### Defect formation energy, outward shift of the neighbours and maximum shift of a host atom of point defects in crystals that contain nitrogen

The defect formation energy, outward shift of the neighbours and maximum shift of a host atom in this table came from PBEsol calculations run in VASP 6.6.1, one for each of the 12 point defects in crystals that contain nitrogen.

```
crystal     crystal structure                                                                             defect  defect formation energy (eV)  mean outward shift of neighbours (Å)  max. shift of a host atom (Å)
Ga5InN6                    Cm                                          N vacancy (site 1 of 6), cell of 35 atoms                          2.29                                -0.084                            0.2
Al2GaN3                    Cm                                          N vacancy (site 1 of 6), cell of 35 atoms                          4.42                                -0.074                            0.1
TaWN2                   P-6m2       W-on-Ta antisite, −1.2% biaxial strain in the (0001) plane, cell of 36 atoms                          1.91                                -0.005                            0.0
Nb4CN3                  P-3m1                                                        C vacancy, cell of 31 atoms                          1.68                                 0.018                            0.0
AlGa3In4N8                P-4                          N vacancy (next to 1 Al, 2 Ga and 1 In), cell of 31 atoms                          3.03                                 0.022                            0.3
Sc3AlN4                  P2/m                                          N vacancy (site 6 of 6), cell of 31 atoms                          3.94                                 0.056                            0.1
Y2Sc2InN5                  Cm                                  In-on-Sc antisite (site 2 of 2), cell of 30 atoms                          4.30                                 0.075                            0.1
Ti2NbCN2                 P3m1                                         Ti vacancy (next to 6 N), cell of 23 atoms                          3.91                                 0.078                            0.1
BC2N                     Pmm2                                                  N-on-B antisite, cell of 32 atoms                          5.99                                 0.092                            0.2
AlFe3N4                   R3m                                                       Al vacancy, cell of 31 atoms                          5.90                                 0.138                            0.2
AlGa2N3                    Cm                                         Ga vacancy (site 1 of 4), cell of 23 atoms                          7.55                                 0.168                            0.2
GaAl3N4                 P-42m  Al vacancy (site 1 of 2), −3% biaxial strain in the (001) plane, cell of 31 atoms                          9.47                                 0.172                            0.2
```

We saw outward shift of the neighbours follow defect formation energy in the main, so that a higher defect formation energy usually went with a larger outward shift of the neighbours. Take the N vacancy in Al2GaN3 and the N vacancy in AlGa3In4N8. The N vacancy in Al2GaN3 had a higher defect formation energy (4.42 eV vs. 3.03 eV) but a smaller outward shift of the neighbours (-0.074 Å vs. 0.022 Å), which went against the trend. The largest outward shift of the neighbours in the table belonged to the Al vacancy in GaAl3N4 (0.172 Å), and the smallest outward shift of the neighbours belonged to the N vacancy in Ga5InN6 (-0.084 Å). For the defects, we used neutral charge states and energies relative to the pure elements, with which atoms were exchanged.